Computed change in volume per atom and gap between filled and empty levels for point defects in crystals that contain oxygen

We calculated the change in volume per atom and gap between filled and empty levels of 11 point defects in crystals that contain oxygen with HSE06, using the unnamed code. The results are given in the table.

```json
[
  {"crystal": "BaNiO2", "crystal structure": "Cmcm", "defect": "6.25% Al", "change in volume (%)": 0.1, "gap between filled and empty levels (eV)": 0.131},
  {"crystal": "SnO2", "crystal structure": "rutile", "defect": "3.12% P", "change in volume (%)": 3.0, "gap between filled and empty levels (eV)": 1.678},
  {"crystal": "AuPO4", "crystal structure": "C2/c", "defect": "Sn-doped, cell of 36 atoms", "change in volume (%)": 0.1, "gap between filled and empty levels (eV)": 2.348},
  {"crystal": "LaTaO4", "crystal structure": "Cmc2_1", "defect": "12.5% Se", "change in volume (%)": 12.8, "gap between filled and empty levels (eV)": 2.928},
  {"crystal": "LiNbO3", "crystal structure": "R3c", "defect": "7.14% Cu", "change in volume (%)": 0.6, "gap between filled and empty levels (eV)": 3.027},
  {"crystal": "KNbO3", "crystal structure": "Amm2", "defect": "Na-doped, cell of 30 atoms", "change in volume (%)": -0.8, "gap between filled and empty levels (eV)": 3.611},
  {"crystal": "MgO", "crystal structure": "rock salt", "defect": "Pb-doped, cell of 54 atoms", "change in volume (%)": 4.1, "gap between filled and empty levels (eV)": 3.936},
  {"crystal": "Al4CO4", "crystal structure": "Cmc2_1", "defect": "3.12% S", "change in volume (%)": 1.0, "gap between filled and empty levels (eV)": 4.008},
  {"crystal": "SiO2", "crystal structure": "P4_12_12", "defect": "Pb-doped, cell of 24 atoms", "change in volume (%)": 5.0, "gap between filled and empty levels (eV)": 4.392},
  {"crystal": "YTaO4", "crystal structure": "C2/c", "defect": "Nb-doped, cell of 24 atoms", "change in volume (%)": 0.0, "gap between filled and empty levels (eV)": 5.439},
  {"crystal": "Li2O", "crystal structure": "Pnma", "defect": "Rb-doped, cell of 48 atoms", "change in volume (%)": 8.6, "gap between filled and empty levels (eV)": 6.478}
]
```

Of all entries, LaTaO4 with 12.5% Se has the largest change in volume per atom (12.8 %). Na-doped KNbO3 has the smallest (-0.8 %). The gap between filled and empty levels shows no clear trend with the change in volume per atom.